### Exercise: comparing effective hole mass and band gap across crystals that contain selenium

Let us work through a set of 15 crystals that contain selenium. Their effective hole mass and band gap were calculated with CP2K 2026.2 at the PBE level and are listed below. Before these calculations, the crystal structures had been relaxed with PBEsol. The mean atomic mass listed here follows from the formula and does not depend on the calculations. Keep in mind that PBE tends to give band gaps that are smaller than measured values.

| crystal | mean atomic mass (u) | hole mass (mₑ) | band gap (eV) |
|---|---|---|---|
| ZnCdBi4Se8 (C2) | 118 | 0.4 | 0.31 |
| NaLiIn2Se4 (I-4) | 72 | 0.5 | 1.58 |
| LiGaSeS (I2_12_12_1) | 47 | 0.5 | 2.50 |
| GaTlTeSe (Amm2) | 120 | 0.5 | 0.32 |
| Zn6Te5Se (P3m1) | 92 | 0.2 | 0.73 |
| CaSe (rock salt) | 60 | 0.4 | 1.94 |
| Ta2Te2Se9 (Fdd2) | 102 | 0.8 | 0.38 |
| Li2SeO4 (Cmcm) | 22 | 2.4 | 3.54 |
| Zn2TeSe (Pmn2_1) | 84 | 0.2 | 0.85 |
| TaCu2AgSe4 (P-42m) | 91 | 0.6 | 1.50 |
| Y3BiSe2O4 (Amm2) | 70 | 0.7 | 1.79 |
| Cd5Te4Se (R3m) | 115 | 0.1 | 0.44 |
| Cd10Te8SeS (Pm) | 113 | 0.1 | 0.38 |
| Al2Se3 (R-3c) | 58 | 0.5 | 1.22 |
| Ca3GeSe4 (Pm-3m) | 64 | 0.1 | 0.76 |

If we sort by band gap, Li2SeO4 comes out on top with 3.54 eV and ZnCdBi4Se8 ends up last with 0.31 eV. Now compare mean atomic mass with band gap. On the whole, the crystals with a higher mean atomic mass are the ones whose band gap is smaller. Compare TaCu2AgSe4 and Ca3GeSe4. TaCu2AgSe4 has the higher mean atomic mass, 91 u against 64 u. But its band gap, 1.50 eV, is larger than the 0.76 eV of Ca3GeSe4.